This table summarises the density, volume per atom and formation energy of 7 crystals that contain indium. Each value comes from a PET-OMAD-S calculation run in UPET.

| crystal | density (g/cm³) | volume per atom (Å³) | formation energy (eV/atom) |
|---|---|---|---|
| GaIn7N8 (P3m1) | 6.810 | 15.0 | −0.0592 |
| InAg2Sb (Pmm2) | 8.901 | 21.1 | 0.0770 |
| GaIn4As4P (I4mm) | 6.659 | 21.4 | −0.0314 |
| Ga2InAsP2 (Imm2) | 4.796 | 22.6 | −0.2998 |
| Al4GaIn3As8 (Amm2) | 4.705 | 24.7 | −0.3164 |
| GaInTe2 (Pmn2_1) | 6.592 | 27.7 | −0.2372 |
| Ca6InAu (C2/m) | 3.506 | 32.7 | −0.2771 |

The formation energy ranges from −0.3164 eV/atom for Al4GaIn3As8 to 0.0770 eV/atom for InAg2Sb. Crystals with a higher density generally have a higher formation energy as well, although the trend is not without exceptions. For GaIn7N8 and GaIn4As4P the pattern is reversed: GaIn7N8 has the higher density (6.810 g/cm³ vs 6.659 g/cm³) but the lower formation energy (−0.0592 eV/atom vs −0.0314 eV/atom). A near-identical density, 6.659 g/cm³ for GaIn4As4P and 6.592 g/cm³ for GaInTe2, does not bring a similar formation energy. The values are −0.0314 eV/atom and −0.2372 eV/atom.